Table of mean nearest-neighbour distance, density and minimum optical phonon frequency for crystals of space group Pmm2 that contain oxygen

This table covers 10 crystals of space group Pmm2 that contain oxygen. Its columns give the mean nearest-neighbour distance, density and minimum optical phonon frequency. The numbers come from SevenNet-l3i5 calculations run in SevenNet.

\begin{tabular}{lrrr}
\hline
crystal & mean nearest-neighbour distance (Å) & density (g/cm³) & min. optical phonon at Γ (cm⁻¹) \\
\hline
Hf2TiTaO8 & 2.01 & 9.036 & -137.80 \\
Ba2TiSnO6 & 2.16 & 6.354 & -233.01 \\
Sr2ZrHfO6 & 2.19 & 6.172 & 45.71 \\
Sr2HfTiO6 & 2.10 & 6.164 & -153.29 \\
W3MoO12 & 1.87 & 6.006 & -60.90 \\
CrW3O12 & 1.82 & 5.858 & -138.22 \\
BaSrZr2O6 & 2.24 & 5.522 & 52.04 \\
BaZr2GeO6 & 2.14 & 5.350 & -185.90 \\
Ca2In2O5 & 2.10 & 4.467 & 78.87 \\
LiZr2AlO6 & 1.99 & 3.892 & -281.02 \\
\hline
\end{tabular}

Let us start with the density. Hf2TiTaO8 has the highest density in the table, at 9.036 g/cm³. LiZr2AlO6 has the lowest, at 3.892 g/cm³. Sorting the crystals by density does not sort them by mean nearest-neighbour distance. No clear link between the two appears here. The table contains 3 crystals that contain titanium. For these, the mean density comes to 7.185 g/cm³. For all others it comes to 5.324 g/cm³.

Look at the signs of the phonon frequencies in this table. A negative value here stands for an imaginary frequency. An imaginary frequency means that the structure is not stable in this form.